### Calculated density, band gap and mean nearest-neighbour distance of crystals of space group I-4

I ran rev-vdW-DF2 calculations in CP2K for 16 crystals of space group I-4, and the table below gives the density, band gap and mean nearest-neighbour distance that came out of them.

```
crystal     density (g/cm³)  band gap (eV)  mean nearest-neighbour distance (Å)
AlGaCu2S4              3.87          0.937                                 2.29
ZrSi5N8                3.82          3.282                                 1.77
Ge5SnN8                5.72          1.079                                 1.88
LiZnPSe4               4.01          1.347                                 2.33
ZnAl2Se4               4.25          2.113                                 2.43
Al2CdS4                3.11          2.740                                 2.31
Mg2SiSnAs4             3.89          0.794                                 2.49
BNO4                   3.02          5.996                                 1.42
ZnAlInSe4              4.81          1.343                                 2.47
AlGaCdS4               3.53          2.275                                 2.32
Si5GeC4                3.55          0.946                                 1.96
GaIn2SbAs4             5.01          0.000                                 2.61
HfGe5N8                6.29          1.186                                 1.88
BPO4                   2.81          7.191                                 1.49
ZnGaInTe4              5.49          0.878                                 2.71
BAsO4                  3.62          4.119                                 1.52
```

The mean nearest-neighbour distance tends to move opposite to the band gap, in the sense that crystals whose band gap is larger mostly have a smaller mean nearest-neighbour distance. ZnAl2Se4 and Si5GeC4 go against the trend. With a band gap of 2.113 eV, ZnAl2Se4 lies above Si5GeC4 at 0.946 eV, while its mean nearest-neighbour distance is larger, at 2.43 Å against 1.96 Å. The series BNO4 5.996 eV, BPO4 7.191 eV, BAsO4 4.119 eV, in which a single element is replaced by the next one down its group, shows the band gap going up at some steps and down at others. Among the crystals that contain boron, of which there are 3, the mean band gap comes to 5.769 eV. The other crystals have a mean of 1.455 eV. BPO4 comes out with the largest band gap in the table (7.191 eV), and GaIn2SbAs4 with the smallest band gap (0.000 eV).